The table lists distance to the site's neighbours, change in volume per atom and density of states near the Fermi level for 17 point defects in crystals that contain indium, calculated with PBEsol in VASP.

| crystal | crystal structure | defect | mean distance to neighbours (Å) | change in volume (%) | DOS within 0.4 eV of the Fermi level (states/eV per atom) |
|---|---|---|---|---|---|
| Al2InPN2 | P3m1 | 12.5% C | 2.07 | −0.089 | 0.090 |
| GaIn3Sb4 | P3m1 | 6.25% Te | 2.85 | 0.906 | 0.115 |
| InBSbN | P3m1 | 11.1% Si, −1.2% biaxial strain in the (0001) plane | 1.97 | 1.452 | 0.145 |
| ScZr2InN4 | R3m | Cd-doped, cell of 32 atoms | 2.39 | 0.372 | 0.188 |
| CaIn2Si2 | Cmm2 | Sb-doped, cell of 30 atoms | 2.93 | 2.344 | 0.209 |
| InBP2 | R3m | Pb-doped, cell of 28 atoms | 2.59 | −0.021 | 0.212 |
| In2AsN | R3m | 25% Sn | 2.31 | 2.053 | 0.268 |
| Hf2InC | P6_3/mmc | Hg-doped, cell of 32 atoms | 3.19 | −0.138 | 0.309 |
| In2Ag3Sn | P4/mmm | 8.33% Li | 3.03 | −0.127 | 0.344 |
| In3Au2Sb | R3m | Ag-doped, cell of 24 atoms | 2.88 | 0.140 | 0.370 |
| InAu2Sb | Pmmn | 12.5% Pb | 2.95 | 0.888 | 0.375 |
| InAu3PdSn3 | Pm | 16.7% Sb | 2.94 | −0.022 | 0.377 |
| InSb | I-4m2 | 12.5% Sn, −0.8% biaxial strain in the (001) plane | 3.05 | 0.354 | 0.396 |
| Zr2InN | P6_3/mmc | Ge-doped, cell of 32 atoms | 3.14 | −1.150 | 0.400 |
| In2AuSn2 | Aea2 | 16.7% Zn | 2.84 | −0.023 | 0.418 |
| Ti2InC | P6_3/mmc | 25% Ag | 3.00 | −1.576 | 0.488 |
| Sc3In | Cu3Au type | Zn-doped, cell of 32 atoms | 3.10 | −0.967 | 1.406 |

Of all entries, Zn-doped Sc3In has the highest density of states near the Fermi level, 1.406 states/eV per atom, and Al2InPN2 with 12.5% C the lowest density of states near the Fermi level, 0.090 states/eV per atom. Where the distance to the site's neighbours is larger, the density of states near the Fermi level is mostly higher as well. An exception is Hg-doped Hf2InC: its distance to the site's neighbours is larger than that of In2AuSn2 with 16.7% Zn (3.19 Å against 2.84 Å), but its density of states near the Fermi level is lower (0.309 states/eV per atom against 0.418 states/eV per atom). Ge-doped Zr2InN and Zn-doped Sc3In have nearly the same distance to the site's neighbours (3.14 Å and 3.10 Å), but their density of states near the Fermi level differs clearly: 0.400 states/eV per atom and 1.406 states/eV per atom.